Computed effective hole mass, volume per atom and density for crystals that contain scandium

Using PBE+D3(BJ) in VASP, we computed the effective hole mass, volume per atom and density of 8 crystals that contain scandium. The table summarizes what came out. Do not count the mean atomic mass among the computed results. It is fixed by the formula.

```
crystal       structure  hole mass (mₑ)  volume per atom (Å³)  mean atomic mass (u)  density (g/cm³)
La3Sc2GaTe9        P31m            0.70                  36.9                 115.0              5.2
ScSb3Te5Se           Pm            0.13                  30.1                 112.7              6.2
ScSb3Te3Se3         R3m            0.10                  28.0                 103.0              6.1
Sc2Br3Cl3            R3            1.14                  27.9                  54.5              3.2
Sc2Sb2Te3Se3         Cm            0.68                  27.5                  95.3              5.8
Sc2Sb2Te3S3          Cm            0.41                  26.7                  81.2              5.1
ScInSe3            P3m1            0.40                  26.2                  79.3              5.0
ScBiS2O          P4/nmm            0.19                  19.8                  66.8              5.6
```

Sorting by density and by effective hole mass gives broadly opposite orders, since crystals with a higher density tend to have a smaller effective hole mass. A counterexample: La3Sc2GaTe9 (density 5.2 g/cm³, effective hole mass 0.70 mₑ) and ScInSe3 (density 5.0 g/cm³, effective hole mass 0.40 mₑ). The density of La3Sc2GaTe9 is higher, yet its effective hole mass is larger. Averaged over the 5 crystals that contain tellurium, the density is 5.7 g/cm³, compared with 4.6 g/cm³ for the remaining crystals. The highest density in the table belongs to ScSb3Te5Se, and the lowest density belongs to Sc2Br3Cl3.

Whether all of these crystals can be made is not something these calculations show, and a few exist only on paper.